Calculations with r2SCAN in the unnamed code supplied the substitution energy, distance to the site's neighbours and change in volume per atom for the 7 point defects in crystals that contain tin listed here.

<table>
<tr><th>crystal</th><th>crystal structure</th><th>defect</th><th>substitution energy (eV)</th><th>mean distance to neighbours (Å)</th><th>change in volume (%)</th></tr>
<tr><td>ZnSnP2</td><td>I-42d</td><td>Mg-doped, cell of 40 atoms</td><td>0.8</td><td>2.518</td><td>-0.425</td></tr>
<tr><td>In2SnTe</td><td>I-42d</td><td>Cd-doped, cell of 32 atoms</td><td>0.5</td><td>2.850</td><td>-0.813</td></tr>
<tr><td>TaSn2</td><td>I4/mcm</td><td>Ga-doped, cell of 24 atoms</td><td>-0.1</td><td>3.366</td><td>0.425</td></tr>
<tr><td>Cu2ZnSnS4</td><td>I-4</td><td>Mn-doped, cell of 32 atoms</td><td>-0.3</td><td>2.397</td><td>0.627</td></tr>
<tr><td>Mo6SnS8</td><td>R-3</td><td>Cl-doped, cell of 30 atoms</td><td>-0.5</td><td>2.467</td><td>0.501</td></tr>
<tr><td>La3SnO3</td><td>C2/m</td><td>Bi-doped, cell of 28 atoms</td><td>-0.9</td><td>3.864</td><td>0.174</td></tr>
<tr><td>Ca2Sn3O8</td><td>C2/m</td><td>Ta-doped, cell of 26 atoms</td><td>-2.5</td><td>2.013</td><td>0.848</td></tr>
</table>

Where the distance to the site's neighbours is larger, the change in volume per atom is generally smaller. The trend fails for Ga-doped TaSn2 against Mg-doped ZnSnP2: Ga-doped TaSn2 leads in distance to the site's neighbours (3.366 Å against 2.518 Å), but its change in volume per atom is larger (0.425 % against -0.425 %). Of all the entries, Bi-doped La3SnO3 shows the largest distance to the site's neighbours and Ta-doped Ca2Sn3O8 the smallest: 3.864 Å against 2.013 Å. All defects are taken to be neutral. Their energies are given for atoms exchanged with the pure elements.